**Computed band gap, elastic constant C44, Poisson's ratio and elastic constant C11 for a set of crystals of space group Fm-3m that contain gallium**

For each of the 6 crystals of space group Fm-3m that contain gallium below, the band gap, elastic constant C44, Poisson's ratio and elastic constant C11 were calculated with PBE, using VASP 6.6.1.

```
crystal	band gap (eV)	C44 (GPa)	Poisson's ratio	C11 (GPa)
Cs2GaAgF6	2.7	16	0.3830	47
Cs2GaTlF6	4.8	10	0.3268	60
Cs2RbGaF6	5.9	10	0.3105	62
Cs2NaGaF6	5.8	24	0.2961	49
Cs2KGaF6	6.0	14	0.2854	61
Li3Ga	0.0	31	0.2410	36
```

The band gap is largest for Cs2KGaF6, at 6.0 eV, and smallest for Li3Ga, at 0.0 eV. As a rule, though not always, a higher elastic constant C11 comes with a larger band gap. Cs2GaTlF6 does not follow this pattern: its elastic constant C11 is higher than that of Cs2NaGaF6 (60 GPa against 49 GPa), yet its band gap is smaller (4.8 eV against 5.8 eV). The band gap shows no steady trend through Cs2NaGaF6 5.8 eV, Cs2KGaF6 6.0 eV, Cs2RbGaF6 5.9 eV, where a single element is exchanged for the next one down the group.